**Computed maximum zone-centre phonon frequency without LO shift and minimum optical phonon frequency of crystals of four elements**

Calculated maximum zone-centre phonon frequency without LO shift and minimum optical phonon frequency are given here for 11 crystals of four elements. The method is SevenNet-0, and the program is SevenNet 0.13.0. Mean atomic masses come from the chemical formula alone.

| crystal | max. phonon at Γ, no LO shift (cm⁻¹) | min. optical phonon at Γ (cm⁻¹) | mean atomic mass (u) |
|---|---|---|---|
| PdRu3SiGe3 (Pm) | 300.81 | 53 | 82 |
| SrCa2Ti3O9 (Amm2) | 794.72 | 72 | 30 |
| Al3Ga2BiAs4 (R3m) | 302.92 | 33 | 73 |
| ZrHfPb2O6 (I4/m) | 766.97 | −89 | 78 |
| NdY2ClO4 (P4/mmm) | 519.72 | −81 | 53 |
| Na2GaBC2 (P-6m2) | 797.66 | −183 | 25 |
| KScCuO3 (Imm2) | 597.92 | −268 | 33 |
| Sc2Ga2SiO8 (C2/m) | 856.41 | 81 | 30 |
| NaLiNb2S6 (R32) | 390.27 | −162 | 41 |
| TiNbInC (P6_3mc) | 539.29 | 51 | 67 |
| Rb2BaSrBr6 (P2_1/c) | 130.64 | 16 | 88 |

In most pairs of crystals, the one with the higher mean atomic mass has the lower maximum zone-centre phonon frequency without LO shift. Compare ZrHfPb2O6 with NaLiNb2S6. The mean atomic mass of ZrHfPb2O6 is higher: 78 u against 41 u. The maximum zone-centre phonon frequency without LO shift of ZrHfPb2O6 is higher: 766.97 cm⁻¹ against 390.27 cm⁻¹.

The maximum zone-centre phonon frequency without LO shift is highest for Sc2Ga2SiO8 (856.41 cm⁻¹). It is lowest for Rb2BaSrBr6 (130.64 cm⁻¹). The 5 crystals that contain oxygen have a mean maximum zone-centre phonon frequency without LO shift of 707.15 cm⁻¹. For the others the mean is 410.26 cm⁻¹. Imaginary phonon frequencies are listed here as negative numbers. Where one appears, the structure is not stable in this form.